For 13 crystals that contain germanium, the longitudinal speed of sound and elastic constant C12 were calculated with PET-MAD-S 1.6, using UPET 0.3.1. The results are collected in the table that follows.

| crystal | structure | longitudinal speed of sound (km/s) | C12 (GPa) |
|---|---|---|---|
| Ge2SnN4 | R3m | 7.5 | 127.6 |
| RuGe | P2_13 | 4.9 | 123.5 |
| W2MoSi5Ge | I4mm | 6.7 | 110.8 |
| W2Ge3C5 | I-4m2 | 5.6 | 77.1 |
| Si2GeSnC2 | P3m1 | 6.8 | 68.1 |
| TiVGe2 | R-3m | 5.6 | 47.0 |
| BeGeAs2 | P3m1 | 5.2 | 40.7 |
| ZrGe | rock salt | 4.9 | 39.0 |
| Ge4Sn2Pb3C | R3m | 3.5 | 37.8 |
| SrPd2GeAs | I4mm | 4.1 | 33.5 |
| Ge3SnPb4 | R3m | 3.0 | 31.5 |
| GeSn2Te2Se | P3m1 | 2.9 | 16.3 |
| CsGeI2Cl | P4/mmm | 2.9 | 3.9 |

As a rule, though not without exceptions, the elastic constant C12 rises with the longitudinal speed of sound. The trend fails for Si2GeSnC2 against RuGe: Si2GeSnC2 leads in longitudinal speed of sound (6.8 km/s against 4.9 km/s), but its elastic constant C12 is lower (68.1 GPa against 123.5 GPa). Calculations of this kind cannot show whether all of these crystals can actually be made, and some of them exist only on paper.